Computed values of defect formation energy, maximum shift of a host atom and outward shift of the neighbours for palladium vacancies

For 9 palladium vacancies, the defect formation energy, maximum shift of a host atom and outward shift of the neighbours given below were calculated with PET-OMat-S, using UPET.

| crystal | crystal structure | defect | defect formation energy (eV) | max. shift of a host atom (Å) | mean outward shift of neighbours (Å) |
|---|---|---|---|---|---|
| PdPt2 | I4/mmm | Pd vacancy, cell of 26 atoms | 1.1 | 0.1 | -0.05 |
| MnPd | CsCl type | Pd vacancy, cell of 31 atoms | 1.3 | 0.1 | -0.07 |
| Co2Pd | Immm | Pd vacancy, cell of 26 atoms | 2.0 | 0.1 | -0.05 |
| YAlPd | P-62m | Pd vacancy (next to 3 Al and 6 Y), cell of 26 atoms | 2.2 | 0.1 | 0.02 |
| BaPd2As2 | I4/mmm | Pd vacancy, cell of 24 atoms | 0.7 | 0.1 | 0.10 |
| HfPdSi | Pnma | Pd vacancy, cell of 23 atoms | 2.6 | 0.1 | -0.04 |
| LaPd5 | P6/mmm | Pd vacancy (6-fold site), cell of 35 atoms | 1.0 | 0.2 | -0.08 |
| ZnPd2 | Pnma | Pd vacancy (site 1 of 2), cell of 23 atoms | 1.3 | 0.2 | -0.05 |
| PdPt3Si4 | Pm | Pd vacancy, cell of 31 atoms | 1.7 | 0.2 | -0.10 |

The defect formation energy ranges from 0.7 eV for the Pd vacancy in BaPd2As2 to 2.6 eV for the Pd vacancy in HfPdSi. The maximum shift of a host atom does not vary in any consistent way with the defect formation energy among these crystals. All defects are neutral, and their energies refer to atoms exchanged with the pure elements.